Listed below are 13 point defects in crystals that contain silicon with their outward shift of the neighbours, maximum shift of a host atom and defect formation energy, as computed with MACE-MPA-0 in MACE 0.3.16.

| crystal | crystal structure | defect | mean outward shift of neighbours (Å) | max. shift of a host atom (Å) | defect formation energy (eV) |
|---|---|---|---|---|---|
| Si4Ge | C2/m | Ge-on-Si antisite (site 1 of 4), cell of 30 atoms | 0.03 | 0.0 | 0.03 |
| ScVSi2S2 | P4mm | V vacancy, cell of 23 atoms | 0.01 | 0.1 | 1.29 |
| Hf3TaSi8 | C222 | Si vacancy (next to 4 Hf, 9 Si and 1 Ta), cell of 23 atoms | −0.02 | 0.1 | 1.71 |
| Si3Sn | R3m | Sn vacancy, cell of 27 atoms | −0.49 | 0.6 | 2.23 |
| Si7Ge | P-43m | Si vacancy (next to 1 Ge and 3 Si), cell of 31 atoms | −0.28 | 0.4 | 2.43 |
| SiSnC2 | P3m1 | C vacancy (next to 4 Si), cell of 31 atoms | −0.03 | 0.2 | 2.53 |
| WSiGe | I4mm | Ge-on-W antisite, cell of 27 atoms | 0.08 | 0.1 | 3.07 |
| MoSi4C5 | P3m1 | C-on-Si antisite (site 2 of 4), cell of 40 atoms | −0.20 | 0.2 | 3.88 |
| MoSi2 | Fmmm | Mo-on-Si antisite, +0.75% biaxial strain in the (110) plane, cell of 27 atoms | 0.03 | 0.1 | 3.98 |
| TiSiC2 | P3m1 | C-on-Si antisite, cell of 36 atoms | −0.25 | 0.4 | 4.30 |
| Si2CSO | Cc | O vacancy, cell of 29 atoms | −0.25 | 0.7 | 4.83 |
| SiGeO4 | P-42_1m | O vacancy (next to 2 Ge and 1 Si), cell of 23 atoms | −0.18 | 0.7 | 4.87 |
| SiGeSn2O8 | P2/m | Sn vacancy, cell of 47 atoms | 0.03 | 0.2 | 9.14 |

The outward shift of the neighbours ranges from −0.49 Å for the Sn vacancy in Si3Sn to 0.08 Å for the Ge-on-W antisite in WSiGe. A larger outward shift of the neighbours tends to accompany a smaller maximum shift of a host atom, though not in every case. Contrary to this tendency, the maximum shift of a host atom of the O vacancy in SiGeO4 (0.7 Å) is larger than that of the Si vacancy in Si7Ge (0.4 Å), even though the outward shift of the neighbours of the O vacancy in SiGeO4 (−0.18 Å) is larger than that of the Si vacancy in Si7Ge (−0.28 Å). The tendency is also not followed by the Sn vacancy in SiGeSn2O8 relative to the Si vacancy in Hf3TaSi8: with a larger outward shift of the neighbours (0.03 Å as opposed to −0.02 Å), the Sn vacancy in SiGeSn2O8 has a larger maximum shift of a host atom (0.2 Å as opposed to 0.1 Å). Defect energies are stated for neutral defects, with the pure elements as the reservoir for atoms added or removed.